Properties of crystals of three elements: mean nearest-neighbour distances

Listed here are 11 crystals of three elements with their mean nearest-neighbour distances. The values were calculated with r2SCAN+D3(BJ), using VASP. The mean atomic mass is not a calculated result but follows directly from the formula.

| crystal | structure | mean nearest-neighbour distance (Å) | mean atomic mass (u) |
|---|---|---|---|
| HfTiS6 | Pm | 2.2807 | 52.3 |
| ScB5N6 | P3m1 | 1.5484 | 15.3 |
| W4Te3Se5 | P3m1 | 2.5835 | 126.1 |
| PtSeS | P2_1/m | 2.4250 | 102.0 |
| AlIn3N4 | P-43m | 2.0015 | 53.4 |
| HgCdTe2 | P3m1 | 2.8262 | 142.1 |
| Zr2HfS6 | P-31m | 2.5413 | 61.5 |
| InB2N3 | R32 | 1.5652 | 29.7 |
| Sn2SeS3 | P-1 | 2.5921 | 68.8 |
| Lu2SeO2 | P-3m1 | 2.3402 | 92.2 |
| TaWS4 | P-6m2 | 2.4348 | 82.2 |

At one end of the range stands HgCdTe2, with a mean nearest-neighbour distance of 2.8262 Å. At the other stands ScB5N6, with 1.5484 Å. There is a general tendency for the mean nearest-neighbour distance to be larger in crystals with a higher mean atomic mass. One exception is PtSeS: its mean atomic mass of 102.0 u is higher than the 68.8 u of Sn2SeS3, but its mean nearest-neighbour distance, 2.4250 Å, is smaller than that of Sn2SeS3, 2.5921 Å.